### The elastic constant C44, volume per atom and shear modulus of crystals that contain indium

Below, the elastic constant C44, volume per atom and shear modulus of 17 crystals that contain indium are shown. These values were obtained from PET-MAD-S 1.6 calculations in UPET 0.3.1.

<table>
<tr><th>crystal</th><th>C44 (GPa)</th><th>volume per atom (Å³)</th><th>shear modulus (GPa)</th></tr>
<tr><td>Ga2InN3 (I4/mmm)</td><td>156.2</td><td>10.56</td><td>119.05</td></tr>
<tr><td>Ti4AlInC2 (P-6m2)</td><td>104.9</td><td>14.44</td><td>104.02</td></tr>
<tr><td>AlIn2N3 (I-4m2)</td><td>108.5</td><td>13.66</td><td>76.95</td></tr>
<tr><td>In4AsN3 (P-43m)</td><td>56.4</td><td>18.32</td><td>41.38</td></tr>
<tr><td>Al4InAs3P2 (R3m)</td><td>33.9</td><td>22.96</td><td>38.50</td></tr>
<tr><td>Al2In3As2P3 (R3m)</td><td>29.2</td><td>24.57</td><td>32.48</td></tr>
<tr><td>AlIn4As3P2 (I-4m2)</td><td>39.6</td><td>26.16</td><td>29.41</td></tr>
<tr><td>GaIn5SbP5 (P3m1)</td><td>24.2</td><td>26.14</td><td>28.58</td></tr>
<tr><td>InAgO2 (R-3m)</td><td>7.4</td><td>14.74</td><td>27.83</td></tr>
<tr><td>Al2GaInSb4 (P3m1)</td><td>20.4</td><td>30.68</td><td>25.83</td></tr>
<tr><td>Al3In3Sb4P2 (P3m1)</td><td>22.3</td><td>28.96</td><td>25.59</td></tr>
<tr><td>GaIn2SbAs2 (P3m1)</td><td>22.7</td><td>28.63</td><td>25.22</td></tr>
<tr><td>Al3In3Sb4N2 (P3m1)</td><td>21.0</td><td>25.02</td><td>21.84</td></tr>
<tr><td>In4AuIr (R-3m)</td><td>19.0</td><td>22.54</td><td>21.43</td></tr>
<tr><td>InAg3 (Cu3Au type)</td><td>31.2</td><td>18.44</td><td>20.78</td></tr>
<tr><td>InCuTe2 (R-3m)</td><td>26.6</td><td>24.78</td><td>18.90</td></tr>
<tr><td>InAg2Sn (P-6m2)</td><td>6.3</td><td>21.33</td><td>8.95</td></tr>
</table>

The shear modulus ranges from 8.95 GPa for InAg2Sn to 119.05 GPa for Ga2InN3. On the whole, the elastic constant C44 is higher in crystals whose shear modulus is higher. The trend is not without exceptions. One exception is InAgO2 compared with InCuTe2: InAgO2 has the higher shear modulus of the two (27.83 GPa against 18.90 GPa), yet its elastic constant C44 is lower (7.4 GPa against 26.6 GPa). Al2GaInSb4 and InAg3 also go against the tendency. Al2GaInSb4 has the higher shear modulus (25.83 GPa against 20.78 GPa). Yet its elastic constant C44 is lower than that of InAg3: 20.4 GPa against 31.2 GPa. A mean shear modulus of 64.81 GPa is obtained for the 4 crystals that contain nitrogen. The remaining crystals give 31.35 GPa.